## Calculated maximum atomic spin moment and formation energy for crystals that contain manganese

For 10 crystals that contain manganese, maximum atomic spin moment and formation energy were calculated with PBEsol, using SIESTA 5.4.2. The table gives the results.

```
crystal              max. spin moment of an atom (μB)  formation energy (eV/atom)
Mn3Ge2Pb (P6/mmm)                                1.98                        0.05
Mn4ZnCuO8 (F-43m)                                2.17                       −1.71
MnAlPb (P4/nmm)                                  2.36                        0.16
Na2VMn3O8 (R-3m)                                 2.72                       −1.94
Mn2Pb2AsP (P4mm)                                 2.82                       −0.07
Mn3Co2Ni (Cmmm)                                  3.17                        0.02
Mn2PtRuSb2 (Pmn2_1)                              3.49                        0.07
MnFePt2 (I-4m2)                                  3.52                       −0.18
MnAu (CsCl type)                                 4.00                        0.04
MnZnTe2 (R3m)                                    4.67                       −0.05
```

No clear link between maximum atomic spin moment and formation energy appears here. MnZnTe2 has the largest maximum atomic spin moment in the table, 4.67 μB. Mn3Ge2Pb has the smallest, 1.98 μB. Averaged over the 3 crystals that contain lead, the maximum atomic spin moment comes to 2.39 μB. Over the others it comes to 3.39 μB.